## Computed density and volume per atom for crystals that contain nickel

The table below holds the density and volume per atom of 16 crystals that contain nickel, obtained from PBE calculations performed in the unnamed plane-wave code. The column of mean atomic mass is derived from the formula alone.

| crystal | density (g/cm³) | mean atomic mass (u) | volume per atom (Å³) |
|---|---|---|---|
| AlNi (P1) | 5.64 | 43 | 12.6 |
| Ni2Cu3 (P6_3/mmc) | 8.93 | 62 | 11.5 |
| NiGe (P4/mmm) | 8.27 | 66 | 13.2 |
| FeNi3 (Cu3Au type) | 8.65 | 58 | 11.1 |
| AlNi (P6/mmm) | 4.72 | 43 | 15.1 |
| CsNi2 (I4/mmm) | 6.14 | 83 | 22.6 |
| KTiNi4 (P4/mmm) | 4.99 | 54 | 17.9 |
| TiNi3Si4 (R3) | 5.55 | 42 | 12.6 |
| Ni2Ir (antifluorite) | 11.50 | 103 | 14.9 |
| Ni4Cu (P6_3/mmc) | 8.94 | 60 | 11.1 |
| NiN2 (I4/mmm) | 5.69 | 29 | 8.4 |
| AlNi2 (Cmcm) | 6.83 | 48 | 11.7 |
| Ni2C (rutile) | 7.38 | 43 | 9.7 |
| Ni3Cu2 (Fmmm) | 8.93 | 61 | 11.3 |
| TiAl6Ni5 (P4/mmm) | 5.42 | 42 | 12.8 |
| Ni3Mo2Si (Cmmm) | 7.58 | 66 | 14.5 |

Crystals with a higher density tend to have a higher mean atomic mass as well. Compared with CsNi2, FeNi3 has a higher density, 8.65 g/cm³ against 6.14 g/cm³, and nevertheless a lower mean atomic mass, 58 u against 83 u. Density is mean atomic mass divided by volume per atom. For CsNi2, the volume per atom of 22.6 Å³, against 11.1 Å³ for FeNi3, more than offsets its heavier atoms, making it the less dense crystal.